### Crystals of three elements and their calculated band gap, effective hole mass, mean nearest-neighbour distance and effective electron mass

This table contains the band gap, effective hole mass, mean nearest-neighbour distance and effective electron mass of 10 crystals of three elements. All values were obtained from calculations with r2SCAN+D4 in the unnamed code.

\begin{tabular}{lrrrrr}
\hline
crystal & structure & band gap (eV) & hole mass (mₑ) & mean nearest-neighbour distance (Å) & electron mass (mₑ) \\
\hline
CaMg2Bi2 & P-3m1 & 1.097 & 0.2 & 2.9877 & 0.299 \\
MgHg3S4 & P3m1 & 0.446 & 0.2 & 2.5152 & 0.071 \\
Ga2AsP & P2\_1/m & 0.687 & 0.2 & 2.3466 & 0.217 \\
AgAuO & Cmme & 0.779 & 0.4 & 2.0448 & 0.487 \\
Na3LiH4 & Pm-3m & 4.127 & 1.1 & 2.3165 & 0.622 \\
SrCd2O3 & Immm & 0.536 & 1.1 & 2.2792 & 0.237 \\
Sr3Al2O6 & I4/mmm & 2.669 & 1.1 & 2.0310 & 0.619 \\
BaCaO4 & P2\_1/c & 3.473 & 1.3 & 1.8074 & 0.849 \\
MgIn2O4 & spinel & 2.637 & 1.4 & 2.0679 & 0.278 \\
CaBeO4 & P2\_1/c & 2.838 & 2.3 & 1.6671 & 1.362 \\
\hline
\end{tabular}

The largest mean nearest-neighbour distance in the table belongs to CaMg2Bi2, at 2.9877 Å, while the smallest is that of CaBeO4, at 1.6671 Å. A tendency can be observed for the mean nearest-neighbour distance to be smaller in crystals whose effective hole mass is larger, though not without exceptions. Na3LiH4 departs from this tendency: its effective hole mass is larger than that of AgAuO (1.1 mₑ against 0.4 mₑ), yet its mean nearest-neighbour distance is larger (2.3165 Å against 2.0448 Å).